Take 9 crystals that contain copper. Their mean nearest-neighbour distance and density of states near the Fermi level were worked out with PBE+D3(BJ) in GPAW 26.7.0, and that is what the table shows. We didn't calculate the mean atomic mass. You can read it off the chemical formula.

| crystal | structure | mean nearest-neighbour distance (Å) | mean atomic mass (u) | DOS within 0.2 eV of the Fermi level (states/eV per atom) |
|---|---|---|---|---|
| La2CuS4 | I4/mmm | 2.5394 | 67.1 | 0.186 |
| CaCu2P2 | I4/mmm | 2.4600 | 45.8 | 0.317 |
| Cu2SnP2Cl2 | Fmm2 | 2.3393 | 54.1 | 0.333 |
| CuCl2 | P2_1/c | 2.3169 | 44.8 | 0.800 |
| ScCuBr2F2 | P4mm | 2.2942 | 51.1 | 0.158 |
| GaCuCl2F2 | P4mm | 2.1767 | 40.4 | 0.217 |
| BeCuCl4 | P-4m2 | 2.1477 | 35.7 | 0.586 |
| CuO2 | Cmcm | 1.9697 | 31.8 | 0.976 |
| AlCuH4 | Cmmm | 1.7697 | 15.8 | 0.020 |

There is a tendency here: where the mean atomic mass is higher, the mean nearest-neighbour distance is usually larger too. An exception is Cu2SnP2Cl2: its mean atomic mass is higher than that of CaCu2P2 (54.1 u against 45.8 u), yet its mean nearest-neighbour distance is smaller (2.3393 Å against 2.4600 Å). If you run down the column, La2CuS4 has the largest mean nearest-neighbour distance at 2.5394 Å, and AlCuH4 has the smallest at 1.7697 Å.